## Point defects in crystals that contain antimony: maximum gap near the Fermi level and defect formation energy

Each row of the table is one of 7 point defects in crystals that contain antimony, and the columns give its maximum gap near the Fermi level and defect formation energy. The numbers were calculated in GPAW with r2SCAN.

```
crystal       crystal structure                                              defect  max. gap near the Fermi level (eV)  defect formation energy (eV)
Al2GaSb3                   P3m1   Ga-on-Al antisite (site 2 of 2), cell of 24 atoms                                 0.9                          0.08
GaSb3Te2Se4                   –   Sb vacancy (site 2 of 3), sheet, cell of 19 atoms                                 1.0                          1.09
Sb4Te3Se3                     –   Te vacancy (site 1 of 3), sheet, cell of 19 atoms                                 0.6                          1.38
Al3In2Sb3As2                 Cm  As-on-In antisite (next to 4 Sb), cell of 30 atoms                                 0.8                          1.49
Ga3InSb4                  P-4m2                   In interstitial, cell of 33 atoms                                 0.3                          1.99
GaSb                zinc blende                   Ar interstitial, cell of 33 atoms                                 0.4                          3.27
Al5SbAs3P                    Cm                   Al interstitial, cell of 31 atoms                                 0.3                          3.52
```

The defect formation energy and the maximum gap near the Fermi level mostly move in opposite directions: a higher defect formation energy usually comes with a smaller maximum gap near the Fermi level. The Sb vacancy in GaSb3Te2Se4 and the Ga-on-Al antisite in Al2GaSb3 are an example where the tendency fails: the defect formation energy of the Sb vacancy in GaSb3Te2Se4 is higher (1.09 eV against 0.08 eV), and still its maximum gap near the Fermi level, 1.0 eV, is larger than the 0.9 eV found for the Ga-on-Al antisite in Al2GaSb3. The defects are neutral. Their energies are given for atoms exchanged with the pure elements.